**Density and formation energy across a set of crystals of space group Pm**

The table below gives the density and formation energy of 12 crystals of space group Pm, calculated with PBEsol in VASP 6.6.1.

| crystal | density (g/cm³) | formation energy (eV/atom) |
|---|---|---|
| Mg3ZnCdTe5 | 4.550 | −0.635 |
| Lu2Y2S3O3 | 6.256 | −2.824 |
| Hg4SeS3 | 7.692 | −0.174 |
| Ni2PtIrSi4 | 9.722 | −0.675 |
| Ni3PdSi3Ge | 7.093 | −0.526 |
| Zn3Au3GeSn | 11.519 | −0.079 |
| K2Y2SO3 | 3.804 | −2.560 |
| NiIr3Si3Ge | 11.752 | −0.614 |
| Ti7IrSi8 | 5.444 | −0.776 |
| La8Te3Se3N4 | 6.338 | −1.754 |
| GaIn3N4 | 6.782 | −0.144 |
| Mg2Sc2AlGaO8 | 3.917 | −2.996 |

If we sort the table by density, NiIr3Si3Ge comes out on top with 11.752 g/cm³ and K2Y2SO3 at the bottom with 3.804 g/cm³. A higher formation energy usually goes with a higher density in this table. This is a tendency, and it has exceptions.

The tendency does not hold everywhere. Take Mg3ZnCdTe5 and La8Te3Se3N4: Mg3ZnCdTe5 has the higher formation energy, −0.635 eV/atom against −1.754 eV/atom, but its density of 4.550 g/cm³ is lower than the 6.338 g/cm³ of La8Te3Se3N4. The mean density is 10.121 g/cm³ for the 3 crystals that contain germanium and 6.056 g/cm³ for all the others.